Crystals that contain yttrium: Young's modulus and longitudinal speed of sound

We calculated the Young's modulus and longitudinal speed of sound of 10 crystals that contain yttrium with PET-OMAD-S, using UPET 0.3.1, and collected the results in the table.

```
crystal	structure	Young's modulus (GPa)	longitudinal speed of sound (km/s)
YZnPb	half-Heusler	34	3.0
YTlTeS	C2/m	57	3.2
Y4Se3S	Pm-3m	81	4.6
Y4Sb2AsP	P2/m	107	4.8
Y4BiAs3	Pm-3m	108	4.5
YVAl6	Cmcm	151	6.8
YTaO4	C2/c	198	5.8
Y2ScInN4	Cm	246	6.9
YGa5N6	P2/m	255	6.8
YSc2In2N5	R-3m	275	7.1
```

Compare the longitudinal speed of sound and Young's modulus columns: a higher longitudinal speed of sound tends to go with a higher Young's modulus. Not every pair follows this. For Y4Se3S and Y4BiAs3 the longitudinal speed of sound is 4.6 km/s and 4.5 km/s, and the Young's modulus is 81 GPa and 108 GPa, so Y4Se3S has the higher longitudinal speed of sound but the lower Young's modulus.

The 3 crystals that contain nitrogen have a mean Young's modulus of 259 GPa, the others one of 105 GPa. Start with the extremes: the Young's modulus is highest for YSc2In2N5, at 275 GPa, and lowest for YZnPb, at 34 GPa.